This page collects lattice parameter c and mean nearest-neighbour distance for 8 crystals of space group P6_3/mmc that contain selenium. All values come from rVV10 calculations in the unnamed code.

| crystal | c (Å) | mean nearest-neighbour distance (Å) |
|---|---|---|
| NiSe2 | 11.002 | 2.45 |
| VSe2 | 12.800 | 2.53 |
| PdSe2 | 11.158 | 2.60 |
| TiSe2 | 12.693 | 2.60 |
| TaSe2 | 13.071 | 2.63 |
| NbSe2 | 12.982 | 2.64 |
| InSe | 16.851 | 2.70 |
| ZrSe2 | 12.921 | 2.74 |

Crystals with a larger lattice parameter c mostly have a larger mean nearest-neighbour distance as well. The tendency does not hold for TaSe2 and ZrSe2. With 13.071 Å against 12.921 Å, TaSe2 has the larger lattice parameter c, yet its mean nearest-neighbour distance (2.63 Å) is smaller than that of ZrSe2 (2.74 Å).